Scope: 11 crystals that contain tellurium. Quantities: effective electron mass, effective hole mass and band gap. Method: LDA, run in GPAW with local orbitals. The geometries used here come from an earlier relaxation with r2SCAN+D3(BJ). The mean atomic mass is not a calculated result. It follows from the chemical formula.

| crystal | structure | mean atomic mass (u) | electron mass (mₑ) | hole mass (mₑ) | band gap (eV) |
|---|---|---|---|---|---|
| Sc3SbTe4Se2 | Pm | 92.5 | 0.66 | 0.6 | 0.5 |
| Bi2Sb2TeSe2S3 | Pm | 104.3 | 0.15 | 0.5 | 0.3 |
| Ga3SbTe4Se2 | Pm | 99.9 | 0.36 | 0.4 | 0.4 |
| TeBr2 | rutile | 95.8 | 0.38 | 0.7 | 0.5 |
| Sc4Bi2Te8Se | Cm | 113.2 | 0.55 | 0.5 | 0.6 |
| Bi6Te7Se2 | C2/m | 153.7 | 0.11 | 0.2 | 0.4 |
| TeCl2 | rutile | 66.2 | 0.57 | 1.1 | 0.6 |
| TeH2O4 | P2_12_12_1 | 27.7 | 0.58 | 4.5 | 1.6 |
| Ga4TeSe3 | P2/m | 80.4 | 0.10 | 0.2 | 0.5 |
| WMoTe2S2 | Cm | 99.9 | 0.55 | 1.4 | 0.8 |
| Ga4TeSe3 | P3m1 | 80.4 | 0.09 | 0.2 | 0.4 |

- Crystals with a larger effective hole mass mostly have a larger effective electron mass as well.
- The tendency does not hold for WMoTe2S2 and Sc3SbTe4Se2. Although WMoTe2S2 has the larger effective hole mass, 1.4 mₑ against 0.6 mₑ, its effective electron mass of 0.55 mₑ is smaller than the 0.66 mₑ of Sc3SbTe4Se2.
- For the 3 crystals that contain gallium, the mean effective electron mass is 0.18 mₑ, compared with 0.44 mₑ for the others.

As a rule, LDA band gaps fall short of measured band gaps.